For 14 films that contain magnesium, the table lists minimum direct gap, electron affinity and mean nearest-neighbour distance as calculated at the PBEsol level in Quantum ESPRESSO.

<table>
<tr><th>crystal</th><th>crystal structure</th><th>film</th><th>minimum direct gap (eV)</th><th>electron affinity (eV)</th><th>mean nearest-neighbour distance (Å)</th></tr>
<tr><td>MgO2(11-20)</td><td>R-3m</td><td>6.3 Å</td><td>2.43</td><td>2.4</td><td>1.653</td></tr>
<tr><td>Mg3BN3(110)</td><td>P4/mmm</td><td>4.4 Å</td><td>1.34</td><td>3.3</td><td>1.752</td></tr>
<tr><td>Mg3Zn2O5(100)</td><td>C2/m</td><td>4.3 Å</td><td>0.15</td><td>4.1</td><td>1.888</td></tr>
<tr><td>MgGeN2(010)</td><td>Pna2_1</td><td>16.6 Å</td><td>2.27</td><td>3.3</td><td>1.893</td></tr>
<tr><td>MgZn3O4(11-20)</td><td>P3m1</td><td>6.5 Å</td><td>1.82</td><td>4.1</td><td>1.904</td></tr>
<tr><td>MgZnNF(11-20)</td><td>P-6m2</td><td>5.3 Å</td><td>1.54</td><td>3.2</td><td>1.957</td></tr>
<tr><td>MgTiBi2O6(11-20)</td><td>R-3</td><td>5.6 Å</td><td>3.30</td><td>2.2</td><td>1.962</td></tr>
<tr><td>LiMgN(001)</td><td>Pnma</td><td>7.5 Å</td><td>0.48</td><td>2.6</td><td>1.977</td></tr>
<tr><td>La2MgTiO6(010)</td><td>P2_1/c</td><td>5.6 Å</td><td>3.45</td><td>1.9</td><td>1.990</td></tr>
<tr><td>MgO(001)</td><td>rock salt</td><td>6.3 Å</td><td>3.53</td><td>1.8</td><td>2.098</td></tr>
<tr><td>MgZnO2(110)</td><td>P4/mmm</td><td>4.2 Å</td><td>2.66</td><td>3.4</td><td>2.109</td></tr>
<tr><td>MgHg2SeS2(11-20)</td><td>P3m1</td><td>8.4 Å</td><td>1.20</td><td>4.5</td><td>2.473</td></tr>
<tr><td>MgZn2Te2Se(010)</td><td>Imm2</td><td>8.6 Å</td><td>1.50</td><td>3.9</td><td>2.541</td></tr>
<tr><td>MgHg2Te2S(100)</td><td>Imm2</td><td>6.7 Å</td><td>0.63</td><td>4.4</td><td>2.617</td></tr>
</table>

Of all entries, MgO(001) shows the largest minimum direct gap (3.53 eV) and Mg3Zn2O5(100) the smallest (0.15 eV). I see a general tendency for the electron affinity to decrease as the minimum direct gap increases. The tendency does not hold for MgZn3O4(11-20) and LiMgN(001). Although MgZn3O4(11-20) has the larger minimum direct gap, 1.82 eV compared with 0.48 eV, its electron affinity of 4.1 eV is larger than the 2.6 eV of LiMgN(001). Another case I noted: the minimum direct gap of MgZnO2(110) is larger than that of MgZnNF(11-20) (2.66 eV and 1.54 eV), while its electron affinity, at 3.4 eV, is larger than the 3.2 eV I obtained for MgZnNF(11-20). I find a mean minimum direct gap of 2.48 eV for the 7 crystals that contain oxygen and of 1.28 eV for the remainder.